The table lists the density and mean nearest-neighbour distance of 7 crystals of space group I4/mmm that contain rhodium, calculated with PET-OMat-S in UPET. The mean atomic mass requires no calculation, since the formula alone fixes it.

```
crystal     mean atomic mass (u)  density (g/cm³)  mean nearest-neighbour distance (Å)
Sr2RhO4                       49             5.78                                 2.13
Ni2Cu2Rh                      69             9.66                                 2.50
Al4Co2RhRu                    54             7.08                                 2.52
Cu2Rh                         77            10.04                                 2.57
YRh2Ge2                       88             8.22                                 2.61
RhRu4                        101            12.15                                 2.66
Pt5Rh3                       161            17.76                                 2.77
```

- Crystals with a larger mean nearest-neighbour distance tend to have a higher mean atomic mass as well.
- Al4Co2RhRu is an exception: its mean nearest-neighbour distance is larger than that of Ni2Cu2Rh (2.52 Å against 2.50 Å), yet its mean atomic mass is lower (54 u against 69 u).
- Pt5Rh3 has the largest mean nearest-neighbour distance in the table, at 2.77 Å, and Sr2RhO4 the smallest, at 2.13 Å.